# Minimum direct gap and mean nearest-neighbour distance across crystals that contain lithium

For 6 crystals that contain lithium, we calculated the minimum direct gap and mean nearest-neighbour distance with LDA in Quantum ESPRESSO 7.5, and the results are gathered in the table below. The mean atomic mass is not a calculated result. It follows directly from the chemical formula.

\begin{tabular}{lrrrr}
\hline
crystal & structure & minimum direct gap (eV) & mean atomic mass (u) & mean nearest-neighbour distance (Å) \\
\hline
NaLiO & P6\_3/mmc & 3.4 & 15 & 2.0777 \\
LiBS2 & P3m1 & 1.3 & 20 & 1.9457 \\
RbLiO & P6\_3/mmc & 2.6 & 36 & 2.2755 \\
Li2BiCl5 & I4/m & 2.1 & 50 & 2.3911 \\
Cs2LiSbCl6 & P4/mmm & 0.3 & 61 & 2.7220 \\
LiI & CsCl type & 2.0 & 67 & 3.2568 \\
\hline
\end{tabular}

LiI has the largest mean nearest-neighbour distance of the table, 3.2568 Å. At the other end is LiBS2, with 1.9457 Å. Crystals with a higher mean atomic mass mostly have a larger mean nearest-neighbour distance as well, although this is a tendency rather than a strict rule. Compare LiBS2 with NaLiO. Although the mean atomic mass of LiBS2 (20 u) is higher than that of NaLiO (15 u), the mean nearest-neighbour distance of LiBS2 (1.9457 Å) is smaller than that of NaLiO (2.0777 Å).